# Calculated maximum zone-centre phonon frequency without LO shift, density, minimum optical phonon frequency and formation energy of crystals that contain indium

We calculate the maximum zone-centre phonon frequency without LO shift, density, minimum optical phonon frequency and formation energy of 11 crystals that contain indium with PBEsol, using the unnamed code, and collect the results in the table below.

| crystal | max. phonon at Γ, no LO shift (cm⁻¹) | density (g/cm³) | min. optical phonon at Γ (cm⁻¹) | formation energy (eV/atom) |
|---|---|---|---|---|
| Al2GaInN4 (Pmm2) | 702 | 5.18 | 118.85 | -0.8324 |
| Sc3InC (Pm-3m) | 451 | 4.76 | 140.59 | -0.7348 |
| Al3Ga2InP6 (Pm) | 440 | 3.42 | 58.75 | -0.4477 |
| AlIn4As5 (R3m) | 349 | 5.28 | 31.58 | -0.2248 |
| In3Ni (Immm) | 222 | 8.16 | 48.43 | -0.0492 |
| InNiCu2 (F-43m) | 218 | 9.46 | 151.67 | -0.0170 |
| In4GeSb2Se (I-42m) | 217 | 5.55 | 37.83 | -0.1164 |
| GaIn3Sb4 (R3m) | 203 | 5.65 | 28.08 | -0.0718 |
| ZnInSb (P4/nmm) | 170 | 6.96 | 41.27 | 0.0515 |
| In6Pt (P4/mmm) | 148 | 8.74 | 16.84 | -0.1383 |
| InAuSn (half-Heusler) | 115 | 9.94 | 114.07 | -0.2087 |

- InAuSn shows the highest density in the table, at 9.94 g/cm³, while Al3Ga2InP6 has the lowest, at 3.42 g/cm³.
- Most crystals that have a higher density show a lower maximum zone-centre phonon frequency without LO shift.
- Compare InNiCu2 with ZnInSb: InNiCu2 has the higher density, 9.46 g/cm³ against 6.96 g/cm³, while its maximum zone-centre phonon frequency without LO shift of 218 cm⁻¹ is higher than the 170 cm⁻¹ of ZnInSb.
- Averaging the density gives 4.63 g/cm³ over the 3 crystals that contain aluminium and 7.40 g/cm³ over the others.